# Calculated volume per atom and density of crystals that contain tin

This table collects 8 crystals that contain tin together with their volume per atom and density. The values come from calculations with PBE, run in VASP 6.6.1. Unlike the other columns, the mean atomic mass is not calculated from the crystal structure but from the formula alone.

| crystal | structure | volume per atom (Å³) | density (g/cm³) | mean atomic mass (u) |
|---|---|---|---|---|
| Mg2GeSnO6 | R3 | 10.7 | 5.2 | 34 |
| HfGeSn2O8 | Pmmm | 12.0 | 7.1 | 51 |
| CdFe3Sn | R3m | 16.1 | 8.2 | 80 |
| GeSn4C3 | Amm2 | 19.5 | 6.2 | 73 |
| Hf2WSnS8 | C2/m | 23.3 | 5.4 | 76 |
| Lu2In3Sn3 | Pmm2 | 25.3 | 8.6 | 131 |
| Si2Ge5Sn3 | R3m | 26.7 | 4.8 | 78 |
| La2Sn | P6_3/mmc | 32.2 | 6.8 | 132 |

There is a tendency here: a higher mean atomic mass usually goes along with a larger volume per atom. The trend is not followed by CdFe3Sn and Hf2WSnS8. The mean atomic mass of CdFe3Sn is higher (80 u, against 76 u for Hf2WSnS8), while the volume per atom of CdFe3Sn, at 16.1 Å³, is smaller than the 23.3 Å³ of Hf2WSnS8.